All values in the table are calculated. They cover the density, volume per atom and formation energy of 15 crystals of space group P-6m2 that contain gold and come from PBEsol runs in Quantum ESPRESSO 7.5.

\begin{tabular}{lrrr}
\hline
crystal & density (g/cm³) & volume per atom (Å³) & formation energy (eV/atom) \\
\hline
ZnAu5Pt6 & 19.65 & 15.64 & -0.05 \\
Ag2AuBi & 12.65 & 20.40 & 0.16 \\
RbTl6Au4 & 12.48 & 25.40 & -0.09 \\
InAg2Au & 12.10 & 18.11 & 0.01 \\
Ag2AuSb & 11.58 & 19.15 & 0.12 \\
AlAu2Sn & 11.05 & 20.27 & -0.25 \\
LiCuAu2Se2 & 10.53 & 16.36 & -0.11 \\
In4Ni7Au & 10.40 & 14.20 & 0.00 \\
RbIn6Au4 & 10.28 & 22.95 & -0.27 \\
Al5CuAu4 & 10.27 & 15.95 & -0.21 \\
AlAu2BC2 & 10.27 & 12.29 & 0.92 \\
In2Ni3Au & 10.25 & 16.28 & -0.12 \\
Ba2Au2CS & 8.58 & 22.99 & -0.21 \\
BaAuAs & 8.48 & 26.73 & -0.92 \\
Ga2CuAuO4 & 8.41 & 11.44 & -1.30 \\
\hline
\end{tabular}

The values give no clear sign that volume per atom and formation energy are connected in this set. Of the crystals listed, 3 contain copper. Their mean volume per atom is 14.58 Å³, compared with 19.53 Å³ for the rest. The largest volume per atom belongs to BaAuAs (26.73 Å³), the smallest volume per atom to Ga2CuAuO4 (11.44 Å³).